For 8 crystals of space group P-62m, the table lists effective hole mass and minimum direct gap as calculated at the r2SCAN level in VASP. Unlike the other columns, the mean atomic mass is fixed by the formula.

\begin{tabular}{lrrr}
\hline
crystal & hole mass (mₑ) & minimum direct gap (eV) & mean atomic mass (u) \\
\hline
Mg2SnF6 & 3.02 & 4.591 & 31 \\
Ca2H3NO6 & 3.44 & 3.740 & 16 \\
Ba2H3NO6 & 1.39 & 3.050 & 32 \\
KS & 1.90 & 2.169 & 36 \\
NaCaP & 0.53 & 1.752 & 31 \\
K5NaSe3 & 1.53 & 1.638 & 51 \\
Rb5NaSe3 & 0.87 & 1.519 & 76 \\
Li5AgTe3 & 0.56 & 1.014 & 58 \\
\hline
\end{tabular}

Where the minimum direct gap is larger, the effective hole mass tends to be larger too. NaCaP goes against this. Its minimum direct gap is larger than that of Rb5NaSe3 (1.752 eV against 1.519 eV), yet its effective hole mass is smaller (0.53 mₑ against 0.87 mₑ).